# Computed minimum direct gap and electron affinity in films with (11-20) faces

Here you find 13 films with (11-20) faces with their minimum direct gap and electron affinity, all calculated with PBEsol using SIESTA. All calculations start from structures relaxed with another method, PBE.

```
crystal,crystal structure,film,minimum direct gap (eV),electron affinity (eV)
ScAlO3(11-20),R3c,7.7 Å,3.64,2.947
BeTe(11-20),wurtzite,4.0 Å,3.00,3.056
Ge2Sn(11-20),P3m1,"4.3 Å, H-capped",1.90,3.299
ZnCdSeS(11-20),P3m1,4.1 Å,2.80,3.441
ScZnInO4(11-20),R3m,8.6 Å,1.76,3.571
GaAlAs2(11-20),P3m1,4.0 Å,1.97,3.647
Ga2In3AsP4(11-20),R3m,8.2 Å,1.39,3.805
GaInSbAs(11-20),R3m,8.8 Å,0.85,3.866
Al3Ga2As5(11-20),R3m,8.1 Å,1.49,4.045
Ga3AlAs4(11-20),P3m1,6.1 Å,0.93,4.397
Al2In3As4P(11-20),R3m,6.3 Å,0.58,4.605
HgAs2O6(11-20),P-31m,5.0 Å,2.49,4.651
CdSnS3(11-20),R-3,13.2 Å,0.83,5.548
```

In most cases, the crystals whose electron affinity is larger are those whose minimum direct gap is smaller. Compare HgAs2O6(11-20) with Ga2In3AsP4(11-20): with electron affinity values of 4.651 eV and 3.805 eV, the electron affinity of HgAs2O6(11-20) is larger. Its minimum direct gap, however, is larger, at 2.49 eV against 1.39 eV. The largest electron affinity in the table belongs to CdSnS3(11-20) (5.548 eV), the smallest to ScAlO3(11-20) (2.947 eV).